Results for crystals that contain tantalum: volume per atom and minimum direct gap

We calculated the volume per atom and minimum direct gap of 19 crystals that contain tantalum with PBE, using Quantum ESPRESSO, and collect the values below.

| crystal | volume per atom (Å³) | minimum direct gap (eV) |
|---|---|---|
| TaPb2BiS6 (C2/m) | 25.5 | 0.7 |
| Ba2ScTaS6 (R-3) | 24.1 | 0.8 |
| ScTaPd2Pb2 (R3m) | 21.9 | 1.0 |
| ScTaPd2Ge2 (R3m) | 18.7 | 1.2 |
| TaAgN2 (R-3m) | 13.7 | 1.2 |
| Ta2O5 (I4/mmm) | 19.1 | 1.7 |
| K2TaNbO6 (Fm-3m) | 13.0 | 1.8 |
| TaBiO4 (Cmmm) | 14.5 | 1.9 |
| Na2TaNbO6 (P4/mmm) | 12.6 | 2.0 |
| Na2TaNbO6 (Pmm2) | 12.7 | 2.2 |
| KLiTa2O6 (R32) | 12.3 | 2.6 |
| TaAlO4 (P-4m2) | 10.0 | 3.0 |
| Li2TaNbO6 (Amm2) | 14.3 | 3.4 |
| TaBiO4 (I4_1/amd) | 16.2 | 3.4 |
| Ba2YTaO6 (Fm-3m) | 15.4 | 3.5 |
| YScTa2O8 (C2) | 11.9 | 3.9 |
| ScTaO4 (P2/c) | 11.9 | 4.1 |
| YTaO4 (P2/c) | 12.6 | 4.4 |
| LuTaO4 (P2/c) | 12.4 | 4.5 |

- The table shows a tendency for the volume per atom to drop as the minimum direct gap rises.
- An exception appears between Ba2YTaO6 (minimum direct gap 3.5 eV, volume per atom 15.4 Å³) and Na2TaNbO6 (P4/mmm) (minimum direct gap 2.0 eV, volume per atom 12.6 Å³). The minimum direct gap is larger for Ba2YTaO6, but its volume per atom is larger.
- No crystal in the table exceeds the volume per atom of TaPb2BiS6, and none falls below that of TaAlO4.
- The mean volume per atom is 13.5 Å³ for the 14 crystals that contain oxygen and 20.8 Å³ for the remaining ones.